The table lists maximum gap near the Fermi level and maximum atomic spin moment for 8 point defects in crystals that contain aluminium, all computed with B3LYP in VASP. Geometries come from an earlier relaxation with PBE.

| crystal | crystal structure | defect | max. gap near the Fermi level (eV) | max. spin moment of an atom (μB) |
|---|---|---|---|---|
| Al3B3AsP5 | Pmm2 | P vacancy (site 2 of 3), cell of 23 atoms | 0.4 | 0.15 |
| AlAs | zinc blende | Al vacancy, cell of 53 atoms | 1.3 | 0.30 |
| LiAlS2 | P3m1 | Li vacancy, cell of 35 atoms | 1.7 | 0.17 |
| Al5GaN6 | P3m1 | 5.56% C | 3.8 | 0.33 |
| AlGaIn2O6 | P-6m2 | Cd-doped, cell of 30 atoms | 2.6 | 0.12 |
| AlP | wurtzite | Ge-doped, cell of 36 atoms | 1.9 | 0.20 |
| Cr4AlCuS8 | F-43m | Sb-doped, cell of 28 atoms | 0.9 | 3.07 |
| ScAl2InN4 | R3m | C-doped, cell of 32 atoms | 1.6 | 0.31 |

The maximum atomic spin moment says little about the maximum gap near the Fermi level here.